# Films with (001) faces that contain oxygen and their ionisation energy, band gap and electron affinity

We calculate the ionisation energy, band gap and electron affinity of 13 films with (001) faces that contain oxygen with HSE06@PBE in GPAW 26.7.0, and the following table reports the results. A relaxation with LDA precedes these calculations and fixes the crystal structures.

```
crystal       crystal structure                    film  ionisation energy (eV)  band gap (eV)  electron affinity (eV)
HfO2(001)                rutile                   4.8 Å                     5.9           4.09                     1.8
CaO(001)              rock salt                  14.2 Å                     5.3           4.33                     1.0
MgO(001)              rock salt                   8.3 Å                     6.5           5.20                     1.3
ZnSnO3(001)                C2/m                  17.4 Å                     9.1           3.14                     6.0
Si5S2O8(001)                  –   9 Å, S at the surface                     7.9           4.21                     3.7
Ba2SnO4(001)             I4/mmm                  13.2 Å                     5.0           4.06                     0.9
ZrSO(001)                 P2_13                  11.3 Å                     5.3           3.17                     2.1
MgCdO2(001)                   –  8 Å, Cd at the surface                     3.9           1.53                     2.4
ZrHfO4(001)              P2_1/c                  10.7 Å                     7.7           5.42                     2.3
SiO2(001)              P4_12_12                   5.1 Å                     9.0           5.33                     3.7
AlGaO3(001)                C2/m                   5.5 Å                     8.3           3.87                     4.5
Na4Br2O(001)             I4/mmm                   7.3 Å                     5.5           3.77                     1.7
TaNO(001)                P2_1/c                   5.1 Å                     7.6           3.26                     4.4
```

A higher ionisation energy tends to go with a larger electron affinity in this table. One exception concerns MgO(001) and MgCdO2(001): MgO(001) has the higher ionisation energy, 6.5 eV compared with 3.9 eV, but its electron affinity, 1.3 eV, is smaller than the 2.4 eV of MgCdO2(001). ZnSnO3(001) shows the highest ionisation energy in the table (9.1 eV), while MgCdO2(001) shows the lowest (3.9 eV). For ZrHfO4(001) the ionisation energy is 7.7 eV, for TaNO(001) it is 7.6 eV, almost the same. The electron affinity, in contrast, differs clearly: 2.3 eV and 4.4 eV.